The table below lists the mean nearest-neighbour distance and band gap of 16 films that contain oxygen, all calculated with PBEsol in the unnamed plane-wave code.

\begin{tabular}{lrrrr}
\hline
crystal & crystal structure & film & mean nearest-neighbour distance (Å) & band gap (eV) \\
\hline
Ca2CuCl2O2(100) & I4/mmm & 9.6 Å & 2.275 & 0.00 \\
AmRbO2F2(11-20) & R-3m & 4.2 Å & 2.138 & 0.21 \\
La2ScInO6(010) & P2\_1/c & 11.3 Å & 2.137 & 2.79 \\
SrSnO3(001) & Pnma & 5.7 Å & 2.082 & 2.09 \\
SnO2(101) & rutile & 13.3 Å & 2.038 & 0.76 \\
Gd2CuO4(100) & I4/mmm & 3.9 Å & 2.030 & 0.00 \\
ThZrTiO6(010) & Cm & 7.8 Å & 1.949 & 3.25 \\
Mg2ZnCdO4(11-20) & P3m1 & 6.7 Å & 1.939 & 1.63 \\
Pt3O4(111) & Pm-3n & 6.4 Å & 1.930 & 0.00 \\
RbReO4(001) & I4\_1/a & 16.2 Å & 1.929 & 4.29 \\
IrO2(101) & rutile & 10.3 Å & 1.928 & 0.00 \\
RuO2(110) & rutile & 6.3 Å & 1.906 & 0.00 \\
Li3AlGa2O6(010) & Cm & 9.2 Å & 1.786 & 1.98 \\
Si6SeO11(10-11) & – & 14 Å, Se at the surface & 1.671 & 1.36 \\
Si6SO11(10-11) & – & 14 Å, S at the surface & 1.646 & 1.25 \\
SiO2(10-11) & – & 14 Å, O at the surface & 1.597 & 2.25 \\
\hline
\end{tabular}

Of all the entries, SiO2(10-11) has the smallest mean nearest-neighbour distance (1.597 Å), while Ca2CuCl2O2(100) has the largest (2.275 Å). There is no clear trend linking mean nearest-neighbour distance and band gap among the entries here. With a mean nearest-neighbour distance of 1.929 Å for RbReO4(001) and 1.928 Å for IrO2(101), the two are close in that respect, yet the band gap is quite different (4.29 eV versus 0.00 eV).